We calculated the band gaps of 8 crystals that contain hafnium at the HSEsol level with the unnamed code. The values are listed in the table below. Structural relaxation had been carried out with PBEsol before the present calculations. Unlike the other columns, the mean atomic mass is obtained from the formula alone and not from the calculations.

| crystal | structure | band gap (eV) | mean atomic mass (u) |
|---|---|---|---|
| Hf8Cr | I4/mmm | 0.0 | 164.44 |
| HfTiO4 | I-4m2 | 3.8 | 48.39 |
| HfRu2PbO6 | P4/mmm | 0.0 | 68.38 |
| Zr2HfSnS2O6 | Fmm2 | 3.1 | 53.31 |
| ZrHfSe4 | R-3m | 0.0 | 97.60 |
| HfPbO3 | I4/mcm | 3.1 | 86.74 |
| HfTiO4 | P-42_1m | 3.9 | 48.39 |
| Zr4HfO10 | R-3m | 5.0 | 46.89 |

In most cases, a crystal whose band gap is larger has a mean atomic mass that is lower. HfPbO3 and HfRu2PbO6 provide a counterexample. The band gap of HfPbO3 is larger (3.1 eV against 0.0 eV), but the mean atomic mass of HfPbO3 is higher (86.74 u against 68.38 u).